Listed here are 11 crystals that contain oxygen with their net spin moment per atom and effective electron mass, all calculated with r2SCAN using VASP 6.6.1.

| crystal | net moment per atom (μB) | electron mass (mₑ) |
|---|---|---|
| TaVFe2O8 (Amm2) | 0.83 | 1.8 |
| CdCoC2O6 (R-3) | 0.30 | 2.7 |
| Ta2CuO6 (P-42_1m) | 0.11 | 1.5 |
| MgCo3O4 (Amm2) | 1.12 | 0.3 |
| YTiAl2O6 (R3) | 0.10 | 4.0 |
| LaMnPO (P4/nmm) | 0.00 | 3.3 |
| ZrHfNbVO8 (I-4) | 0.17 | 1.4 |
| LaMnSbO (P4/nmm) | 0.00 | 3.1 |
| TiFeBi2O6 (Amm2) | 0.40 | 0.6 |
| Ca2LaRuO6 (R-3) | 0.30 | 1.0 |
| K2SrNiN6O12 (Fm-3) | 0.09 | 4.1 |

On the whole, a larger net spin moment per atom goes with a smaller effective electron mass. The tendency does not hold for TaVFe2O8 and Ca2LaRuO6. Here the crystal with the larger net spin moment per atom, TaVFe2O8 (0.83 μB against 0.30 μB), has the larger effective electron mass (1.8 mₑ against 1.0 mₑ).